Computed band gap, mean nearest-neighbour distance, density and formation energy for crystals that contain scandium

The table collects PBEsol results from VASP for the band gap, mean nearest-neighbour distance, density and formation energy of 6 crystals that contain scandium.

| crystal | band gap (eV) | mean nearest-neighbour distance (Å) | density (g/cm³) | formation energy (eV/atom) |
|---|---|---|---|---|
| ScTaP2 (P-6m2) | 0.000 | 2.5317 | 7.2 | −1.0821 |
| Y3ScNi4Sb4 (P-43m) | 0.273 | 2.6703 | 7.1 | −0.9401 |
| ScTaP2 (P3m1) | 0.000 | 2.5198 | 7.1 | −1.1355 |
| ScAlIn2O6 (P-6m2) | 2.176 | 2.0029 | 5.6 | −2.4671 |
| ScNbP2 (Pmc2_1) | 0.000 | 2.5375 | 5.3 | −1.0078 |
| ScZn2S3F (P-6m2) | 1.601 | 2.3897 | 4.5 | −1.4458 |

With 2.6703 Å, Y3ScNi4Sb4 tops the table in mean nearest-neighbour distance, and ScAlIn2O6 comes last with 2.0029 Å. Sorting the crystals by mean nearest-neighbour distance gives exactly the same order as sorting them by formation energy, without exception. Compared with measurement, band gaps from PBEsol are usually too small. Whether each of these crystals can actually be made lies outside what these calculations show, and some exist only on paper.